### Calculated onset of strong absorption, minimum direct gap and reflectance at 589 nm of crystals that contain oxygen

We calculated the onset of strong absorption, minimum direct gap and reflectance at 589 nm of 8 crystals that contain oxygen with r2SCAN+rVV10, using VASP, and collected the results in the table. The structures themselves were relaxed with r2SCAN, not with the method used for the values.

\begin{tabular}{lrrrr}
\hline
crystal & structure & onset of absorption above 10 per μm (eV) & minimum direct gap (eV) & reflectance at 589 nm (\%) \\
\hline
HfSnPb2O6 & P4/mmm & 3.92 & 2.956 & 18.53 \\
SnPbO3 & cubic perovskite & 3.90 & 3.218 & 17.38 \\
LaSO & Cmce & 3.70 & 2.382 & 18.22 \\
HfPbO3 & cubic perovskite & 3.60 & 2.882 & 19.14 \\
PbZrO3 & cubic perovskite & 3.54 & 2.823 & 19.97 \\
Bi2TeO6 & Cmce & 3.37 & 2.011 & 17.54 \\
CaNbVO6 & Cm & 3.07 & 2.887 & 17.12 \\
PbTiO3 & cubic perovskite & 3.02 & 1.942 & 24.95 \\
\hline
\end{tabular}

Start with the extremes: the onset of strong absorption is highest for HfSnPb2O6, at 3.92 eV, and lowest for PbTiO3, at 3.02 eV. Compare the onset of strong absorption and minimum direct gap columns: a higher onset of strong absorption tends to go with a larger minimum direct gap. One pair that goes against it is LaSO (onset of strong absorption 3.70 eV, minimum direct gap 2.382 eV) and CaNbVO6 (onset of strong absorption 3.07 eV, minimum direct gap 2.887 eV). LaSO has the higher onset of strong absorption, yet its minimum direct gap is smaller.